For 12 crystals that contain mercury, the formation energy and bulk modulus were computed at the PBEsol level with VASP 6.6.1. The results are collected in the table.

<table>
<tr><th>crystal</th><th>structure</th><th>formation energy (eV/atom)</th><th>bulk modulus (GPa)</th></tr>
<tr><td>Hg6Se5S</td><td>P3m1</td><td>-0.19</td><td>52.04</td></tr>
<tr><td>GaAgHg2Se2S2</td><td>Fmm2</td><td>-0.32</td><td>59.83</td></tr>
<tr><td>HgSe</td><td>rock salt</td><td>-0.11</td><td>73.05</td></tr>
<tr><td>CdHgS2</td><td>P6_3mc</td><td>-0.39</td><td>60.81</td></tr>
<tr><td>Hg2TeSe</td><td>P3m1</td><td>-0.15</td><td>45.38</td></tr>
<tr><td>NiHg</td><td>P4/mmm</td><td>0.13</td><td>149.93</td></tr>
<tr><td>MgZnHgO3</td><td>P3m1</td><td>-1.43</td><td>114.59</td></tr>
<tr><td>Hg2GeSnAs4</td><td>I-4</td><td>0.02</td><td>58.07</td></tr>
<tr><td>Hg5Te4S</td><td>Imm2</td><td>-0.14</td><td>43.86</td></tr>
<tr><td>HgP2</td><td>P4_32_12</td><td>0.00</td><td>66.04</td></tr>
<tr><td>ZnHg3Se2S2</td><td>Pm</td><td>-0.30</td><td>58.49</td></tr>
<tr><td>Mg5HgO6</td><td>P-6m2</td><td>-2.24</td><td>117.60</td></tr>
</table>

Among the crystals listed, NiHg has the highest formation energy, at 0.13 eV/atom, and Mg5HgO6 the lowest, at -2.24 eV/atom. No systematic connection is found between the bulk modulus and the formation energy of the crystals listed.